Calculations with PET-OMAD-S in UPET 0.3.1 gave the shear modulus and elastic constant C13 shown here for 8 crystals of space group P-62m.

```json
[
  {"crystal": "Cs5NaSe3", "shear modulus (GPa)": 2.8, "C13 (GPa)": 1},
  {"crystal": "CaHgAs", "shear modulus (GPa)": 9.8, "C13 (GPa)": 35},
  {"crystal": "BaF2", "shear modulus (GPa)": 26.0, "C13 (GPa)": 42},
  {"crystal": "CaLiAs", "shear modulus (GPa)": 36.9, "C13 (GPa)": 26},
  {"crystal": "Pt5Mo", "shear modulus (GPa)": 78.5, "C13 (GPa)": 199},
  {"crystal": "TaMoSi", "shear modulus (GPa)": 115.1, "C13 (GPa)": 158},
  {"crystal": "Rh5Mo", "shear modulus (GPa)": 133.8, "C13 (GPa)": 208},
  {"crystal": "TaV5N6", "shear modulus (GPa)": 191.8, "C13 (GPa)": 168}
]
```

The shear modulus is highest for TaV5N6 (191.8 GPa) and lowest for Cs5NaSe3 (2.8 GPa). Crystals with a higher elastic constant C13 tend to have a higher shear modulus. The tendency does not hold in every case. Compare CaHgAs and CaLiAs: the former has the higher elastic constant C13 (35 GPa against 26 GPa), but its shear modulus is lower (9.8 GPa against 36.9 GPa).